Results for films that contain nickel: density of states near the Fermi level and maximum atomic spin moment

The values in this table were calculated, not taken from elsewhere: density of states near the Fermi level and maximum atomic spin moment for 9 films that contain nickel, from r2SCAN runs in VASP 6.6.1. Before these runs, the structures had already been relaxed with PBEsol.

```
crystal         crystal structure                     film  DOS within 0.2 eV of the Fermi level (states/eV per atom)  max. spin moment of an atom (μB)
MnFe3NiPt(110)               P4mm                    7.2 Å                                                      0.742                               3.8
FeNi2(001)                   P2/m                    6.0 Å                                                      0.878                               3.1
FeNi2Ru(001)                    –   8 Å, Ru at the surface                                                      0.865                               2.9
CoNi(110)                  P4/mmm                   10.3 Å                                                      0.844                               2.1
CoNiRu(11-20)                P3m1                    6.4 Å                                                      1.138                               2.1
Co2Ni(110)                 I4/mmm                    6.9 Å                                                      0.918                               2.0
CoNiCu(100)                     –  12 Å, Co at the surface                                                      0.824                               2.0
TiAl6Ni(010)                 C2/m                    3.9 Å                                                      0.509                               1.2
NiPd(001)                    C2/m                    4.3 Å                                                      1.194                               0.9
```

In terms of density of states near the Fermi level, NiPd(001) was at the top with 1.194 states/eV per atom and TiAl6Ni(010) at the bottom with 0.509 states/eV per atom. There was no clear trend between the density of states near the Fermi level and the maximum atomic spin moment in this set.